**Sheets that contain selenium: energy above the bulk and minimum direct gap**

We calculated the energy above the bulk and minimum direct gap for 13 sheets that contain selenium using LDA in SIESTA 5.4.2, and the results are gathered in the table.

```
crystal                form  energy above the bulk (J/m²)  minimum direct gap (eV)
GeSnSe2S2          2 layers                          0.25                      0.4
In2SeS             4 layers                          0.25                      0.8
Ti2Tl2AsPSe10  single layer                          0.25                      0.9
SnSe2          single layer                          0.31                      1.1
HfSe2              3 layers                          0.31                      1.3
MoSeS              2 layers                          0.32                      1.3
WSe2               2 layers                          0.35                      1.7
Ge2Bi2Se5          2 layers                          0.35                      0.3
ScGe2SbSe5     single layer                          0.39                      0.8
SnSb2Te2Se2    single layer                          0.40                      0.5
Sb2Te2Se           3 layers                          0.42                      0.3
ScSbTe2Se      single layer                          0.48                      1.1
Sn2SeS             4 layers                          0.57                      0.4
```

The minimum direct gap does not appear to depend in any clear way on the energy above the bulk for these crystals. For the 3 entries that contain germanium, the minimum direct gap averages 0.5 eV. For all other entries the average is 0.9 eV.